## Maximum atomic spin moment and distance to the site's neighbours of point defects in crystals that contain boron

Here are 15 point defects in crystals that contain boron. The columns show maximum atomic spin moment and distance to the site's neighbours. These are calculated values. The method is PBEsol, and the program is the unnamed code.

```
crystal    crystal structure                      defect  max. spin moment of an atom (μB)  mean distance to neighbours (Å)
MnIrB2P2                  P1   S-doped, cell of 36 atoms                               2.1                            2.486
ScB2                  P6/mmm  Mn-doped, cell of 24 atoms                               0.8                            2.423
YAl3B4O12                R32  Zn-doped, cell of 40 atoms                               0.1                            2.031
FeCoB                   Ima2                     12.5% C                               1.9                            2.114
Mg3BN3              P6_3/mmc                      25% Ge                               0.2                            1.787
CuBC4N4                P-43m  Al-doped, cell of 40 atoms                               0.1                            1.834
Fe6Ge2B                P-62m  Pb-doped, cell of 27 atoms                               2.3                            2.593
MnB2                  P6/mmm   S-doped, cell of 24 atoms                               2.0                            1.847
Sr2MgB2S6               C2/m   N-doped, cell of 33 atoms                               0.3                            1.374
Fe2B                  I4/mcm                       25% C                               1.8                            2.103
AlBN2                 Pmc2_1  Si-doped, cell of 64 atoms                               0.1                            1.801
GaBO3                   R-3c  Be-doped, cell of 40 atoms                               0.1                            1.523
CuBSe2                 I-42d   I-doped, cell of 32 atoms                               0.2                            2.437
CoNiB                   Ima2                      25% Mn                               2.2                            2.461
BaGeB2O6                 R-3  Al-doped, cell of 70 atoms                               0.1                            1.892
```

The distance to the site's neighbours tends to follow the maximum atomic spin moment. Crystals whose maximum atomic spin moment is larger mostly have a distance to the site's neighbours that is larger. An exception is S-doped MnB2 compared with I-doped CuBSe2. Its maximum atomic spin moment is larger: 2.0 μB versus 0.2 μB. Its distance to the site's neighbours is smaller: 1.847 Å versus 2.437 Å. N-doped Sr2MgB2S6 and Zn-doped YAl3B4O12 likewise go against the tendency. The maximum atomic spin moment of N-doped Sr2MgB2S6 is 0.3 μB, and that of Zn-doped YAl3B4O12 is 0.1 μB. The larger maximum atomic spin moment belongs to N-doped Sr2MgB2S6. Even so, N-doped Sr2MgB2S6 has the smaller distance to the site's neighbours. Its value is 1.374 Å, compared with 2.031 Å for Zn-doped YAl3B4O12. The top value of the distance to the site's neighbours belongs to Pb-doped Fe6Ge2B: 2.593 Å. The bottom value belongs to N-doped Sr2MgB2S6: 1.374 Å.